This table covers 7 crystals of space group R-3m. Its columns hold the elastic constant C44, minimum direct gap, static permittivity and minimum optical phonon frequency, which we obtain from PBE calculations in VASP 6.6.1.

| crystal | C44 (GPa) | minimum direct gap (eV) | static relative permittivity | min. optical phonon at Γ (cm⁻¹) |
|---|---|---|---|---|
| RbLaCl4 | 11.48 | 4.038 | 10 | 47.3 |
| Cs2IF | 7.82 | 3.576 | 11 | 38.4 |
| ZnSiN2 | 52.88 | 2.705 | 54 | 82.5 |
| GaAlN2 | 132.89 | 2.613 | 34 | 184.3 |
| NaAgCl2 | 5.84 | 2.573 | 10 | 69.1 |
| ZrSi5N8 | 167.66 | 1.592 | 27 | 96.6 |
| Sr2NF | 24.06 | 1.569 | 26 | 101.9 |

Of all entries, GaAlN2 shows the highest minimum optical phonon frequency (184.3 cm⁻¹), while Cs2IF shows the lowest minimum optical phonon frequency (38.4 cm⁻¹). The elastic constant C44 and the minimum optical phonon frequency mostly go up together in this table. RbLaCl4 and NaAgCl2 break the tendency. The elastic constant C44 is higher for RbLaCl4 (11.48 GPa, against 5.84 GPa), while the minimum optical phonon frequency is lower for RbLaCl4 (47.3 cm⁻¹, against 69.1 cm⁻¹).